Table of volume per atom, density and formation energy: crystals of space group P-4m2

This table holds calculated volume per atom, density and formation energy for 10 crystals of space group P-4m2. The method is MACE-MPA-0, and the program is MACE 0.3.16. Mean atomic mass comes from the formula, not from the calculations.

| crystal | volume per atom (Å³) | density (g/cm³) | formation energy (eV/atom) | mean atomic mass (u) |
|---|---|---|---|---|
| GeSiC2 | 11.434 | 4.53 | 0.0589 | 31 |
| ZrHfSi4Sn2O16 | 11.091 | 5.46 | -2.7648 | 36 |
| B2SbP | 14.913 | 4.85 | 0.1196 | 44 |
| ScTaO4 | 10.766 | 7.45 | -3.2132 | 48 |
| ZrHf2SiO8 | 10.982 | 7.61 | -3.1332 | 50 |
| YTaO4 | 11.676 | 7.91 | -3.2003 | 56 |
| GaIn3N4 | 14.944 | 6.53 | -0.0618 | 59 |
| Cs2K3LiTeO2 | 33.741 | 3.01 | -1.1708 | 61 |
| LaTaO4 | 12.629 | 8.41 | -3.0917 | 64 |
| SrCu2Sb2 | 25.323 | 6.01 | -0.0698 | 92 |

The highest formation energy belongs to B2SbP (0.1196 eV/atom), the lowest to ScTaO4 (-3.2132 eV/atom). A higher density tends to go with a lower formation energy. Against this tendency, the density of LaTaO4 exceeds that of ScTaO4 (8.41 g/cm³ against 7.45 g/cm³), while its formation energy is higher: -3.0917 eV/atom against -3.2132 eV/atom. Replacing one element by its heavier group neighbours raises the formation energy each time: ScTaO4 -3.2132 eV/atom, YTaO4 -3.2003 eV/atom, LaTaO4 -3.0917 eV/atom.